Table of density, net spin moment per atom and mean nearest-neighbour distance for crystals of two elements

For 6 crystals of two elements we computed the density, net spin moment per atom and mean nearest-neighbour distance at the r2SCAN level in the unnamed code. The results are given in the following table.

<table>
<tr><th>crystal</th><th>structure</th><th>density (g/cm³)</th><th>net moment per atom (μB)</th><th>mean nearest-neighbour distance (Å)</th></tr>
<tr><td>MnF2</td><td>P4_2/mnm</td><td>4.0</td><td>0.0</td><td>2.09</td></tr>
<tr><td>Fe7Sn4</td><td>P-6m2</td><td>8.3</td><td>1.6</td><td>2.52</td></tr>
<tr><td>MnFe3</td><td>Pmma</td><td>8.1</td><td>2.0</td><td>2.44</td></tr>
<tr><td>NdSe</td><td>rock salt</td><td>6.8</td><td>1.8</td><td>3.01</td></tr>
<tr><td>Gd2O3</td><td>P-3m1</td><td>8.5</td><td>2.8</td><td>2.31</td></tr>
<tr><td>MnCo3</td><td>Cu3Au type</td><td>8.2</td><td>2.3</td><td>2.55</td></tr>
</table>

Crystals with a larger net spin moment per atom tend to have a higher density as well, though not in every case. One exception is MnFe3 compared with Fe7Sn4: MnFe3 has the larger net spin moment per atom of the two (2.0 μB against 1.6 μB), yet its density is lower (8.1 g/cm³ against 8.3 g/cm³). The density is highest for Gd2O3 (8.5 g/cm³) and lowest for MnF2 (4.0 g/cm³).